Crystals of three elements: volume per atom, formation energy and maximum atomic spin moment

We calculate the volume per atom, formation energy and maximum atomic spin moment of 10 crystals of three elements with PBE+U, running VASP, and collect the results in this table. We derive the mean atomic mass from the chemical formula, not from the calculations.

| crystal | structure | volume per atom (Å³) | mean atomic mass (u) | formation energy (eV/atom) | max. spin moment of an atom (μB) |
|---|---|---|---|---|---|
| Ca4VO6 | R-3c | 12.8 | 27.93 | -3.115 | 0.96 |
| MnCd2O4 | I4_1/acd | 11.9 | 49.11 | -1.488 | 3.14 |
| EuOs4Pb12 | Im-3 | 29.0 | 199.96 | 0.464 | 6.77 |
| Gd3Cu8Pb4 | P6_3mc | 19.6 | 120.59 | -0.137 | 6.97 |
| Ni5CuF12 | Cmmm | 11.5 | 32.50 | -2.249 | 1.84 |
| Cr8Ag5O16 | P-1 | 13.0 | 41.77 | -1.721 | 2.90 |
| BaCoF4 | Cmc2_1 | 15.6 | 45.38 | -3.295 | 2.78 |
| Gd5CdPd2 | I4/mcm | 27.2 | 138.94 | -0.489 | 7.07 |
| Gd2Mn3Ru | Ama2 | 18.0 | 96.73 | -0.015 | 6.98 |
| BaCrO3 | P-3m1 | 13.1 | 47.46 | -2.571 | 2.86 |

The table's largest maximum atomic spin moment belongs to Gd5CdPd2 (7.07 μB), its smallest to Ca4VO6 (0.96 μB). The maximum atomic spin moment and the mean atomic mass tend to rise together: a larger maximum atomic spin moment usually comes with a higher mean atomic mass. Gd2Mn3Ru breaks the pattern relative to EuOs4Pb12. Its maximum atomic spin moment is larger (6.98 μB against 6.77 μB), while its mean atomic mass is lower (96.73 u against 199.96 u).